# A comparison of maximum shift of a host atom and defect formation energy in point defects in crystals that contain antimony

Using UPET 0.3.1 with PET-MAD-S 1.6+D3(BJ), the maximum shift of a host atom and defect formation energy were calculated for 19 point defects in crystals that contain antimony, and the results are collected in the table below.

```
crystal       crystal structure                                                defect  max. shift of a host atom (Å)  defect formation energy (eV)
AlGa3SbAs3                   Pm                          Al vacancy, cell of 31 atoms                           0.62                           3.2
Na3SbSe4                  I-43m                   Sb-on-Na antisite, cell of 32 atoms                           0.66                           3.0
Sb4Se3S3                     Pm   Sb vacancy (next to 3 S and 3 Se), cell of 39 atoms                           1.88                           2.5
BiSbTe2S                    R3m                     Te interstitial, cell of 36 atoms                           3.13                           2.0
Bi3SbTe5Se                   Cm            Bi vacancy (site 2 of 3), cell of 29 atoms                           0.28                           2.0
Bi2Sb2Te3Se3                R3m            Te vacancy (site 3 of 3), cell of 29 atoms                           0.37                           1.9
BiSb3Te3Se3                  Pm                     Bi interstitial, cell of 41 atoms                           2.54                           1.6
InSb3Te3Se3                  P1  Te vacancy (next to 2 In and 1 Sb), cell of 29 atoms                           1.48                           1.5
Sb4Te3Se3                  C2/m            Sb vacancy (site 2 of 2), cell of 29 atoms                           0.53                           1.4
BiSbTe3                     R3m                          Sb vacancy, cell of 34 atoms                           0.16                           1.3
Sb2Te2Se                     Cm            Sb vacancy (site 6 of 6), cell of 29 atoms                           0.24                           1.3
Sb6Te4Se4S                   Cm                      S interstitial, cell of 31 atoms                           0.84                           0.9
Sb2Se3                     Pnma     Se-on-Sb antisite (5-fold site), cell of 40 atoms                           0.25                           0.9
BiSb3Te5Se                  R3m     Sb-on-Te antisite (site 3 of 5), cell of 30 atoms                           0.14                           0.8
Sb4Te5S                      P1     Sb-on-Te antisite (site 2 of 5), cell of 30 atoms                           0.25                           0.7
Sb2TeSe2                   R-3m                   Sb-on-Se antisite, cell of 35 atoms                           0.11                           0.7
Sb2Te2S                      P1      Sb-on-S antisite (site 1 of 3), cell of 30 atoms                           0.24                           0.5
Al4SbAs2P                 P-42m                   As-on-Sb antisite, cell of 64 atoms                           0.13                          -1.0
Ga7Sb4As3                    Cm                      F interstitial, cell of 29 atoms                           0.29                          -2.4
```

Crystals with a higher defect formation energy mostly have a larger maximum shift of a host atom as well, although this is a tendency and not a strict rule. The Bi vacancy in Bi3SbTe5Se and the S interstitial in Sb6Te4Se4S go against this tendency. The Bi vacancy in Bi3SbTe5Se has the higher defect formation energy of the two (2.0 eV against 0.9 eV), but its maximum shift of a host atom (0.28 Å) is smaller than that of the S interstitial in Sb6Te4Se4S (0.84 Å). The Te interstitial in BiSbTe2S has the largest maximum shift of a host atom in the table (3.13 Å), while the smallest maximum shift of a host atom belongs to the Sb-on-Se antisite in Sb2TeSe2 (0.11 Å).